The table below collects the density and mean nearest-neighbour distance for 8 crystals that contain niobium, computed with PET-OMat-S in UPET. One column doesn't come from the calculations at all. The mean atomic mass follows directly from each formula.

\begin{tabular}{lrrrr}
\hline
crystal & structure & density (g/cm³) & mean atomic mass (u) & mean nearest-neighbour distance (Å) \\
\hline
Ta2Nb4C3 & C2/m & 10.0 & 86 & 2.195 \\
ScNb3 & P2/m & 7.0 & 81 & 2.854 \\
Nb6P5C & P2/m & 6.4 & 60 & 2.401 \\
Ta2NbCr3C6 & Pmmm & 9.2 & 57 & 2.166 \\
NbMoN2 & R-3m & 8.5 & 54 & 2.185 \\
Ta2NbSbO10 & Cm & 6.2 & 53 & 1.941 \\
TiNbCN & I-4m2 & 6.5 & 42 & 2.156 \\
Ca2ScNbO6 & P4/mmm & 3.9 & 31 & 2.131 \\
\hline
\end{tabular}

Nothing in the table has a density above that of Ta2Nb4C3, 10.0 g/cm³, or below that of Ca2ScNbO6, 3.9 g/cm³. On the whole, density and mean atomic mass go up together, in the sense that crystals whose density is higher mostly have a higher mean atomic mass. One exception is Ta2NbCr3C6 against ScNb3: Ta2NbCr3C6 has the higher density (9.2 g/cm³ against 7.0 g/cm³), yet its mean atomic mass is lower, 57 u against 81 u. Even with heavier atoms, ScNb3 comes out less dense than Ta2NbCr3C6. Its atoms take up more room (19.242 Å³ against 10.301 Å³), and with density being mean atomic mass over volume per atom, that is what does it. A further pair goes against the trend. Comparing NbMoN2 with Nb6P5C, the density is 8.5 g/cm³ against 6.4 g/cm³, so NbMoN2 has the higher density, while its mean atomic mass comes out lower: 54 u against 60 u. Because density is mean atomic mass over volume per atom, heavier atoms can be offset by more space. That is what happens for Nb6P5C: its volume per atom is 15.770 Å³, against 10.568 Å³ for NbMoN2, so it is the less dense of the two.